## Work function, maximum atomic spin moment and density of states near the Fermi level of films with (10-10) faces

We take 7 films with (10-10) faces and compare their work function, maximum atomic spin moment and density of states near the Fermi level, calculated with r2SCAN using VASP 6.6.1. Structure relaxation was done first, with PBEsol, and the values here build on those structures.

```
crystal             crystal structure                     film  work function (eV)  max. spin moment of an atom (μB)  DOS within 0.2 eV of the Fermi level (states/eV per atom)
MnSb(10-10)                 NiAs type                   13.8 Å                 4.7                              3.70                                                      0.387
CrTe(10-10)                 NiAs type                    7.0 Å                 4.6                              3.92                                                      0.198
Mn3BiSb2(10-10)                     –  10 Å, Bi at the surface                 4.4                              3.75                                                      0.410
MnBi(10-10)                 NiAs type                   11.0 Å                 4.3                              3.90                                                      0.393
Ba2TiMnSe6(10-10)               P-3m1                   12.0 Å                 4.2                              3.08                                                      0.242
Ba2TiMnSe5S(10-10)                  –   12 Å, S at the surface                 4.1                              3.11                                                      0.195
Ta2VN3(10-10)                       –    8 Å, V at the surface                 3.2                              1.72                                                      0.360
```

The work function spans from Ta2VN3(10-10), at 3.2 eV, to MnSb(10-10), at 4.7 eV. On the whole, the crystals with a larger work function are also the ones with a larger maximum atomic spin moment. Take MnSb(10-10) and MnBi(10-10): the work function is larger for MnSb(10-10) (4.7 eV against 4.3 eV), but the maximum atomic spin moment is smaller (3.70 μB against 3.90 μB).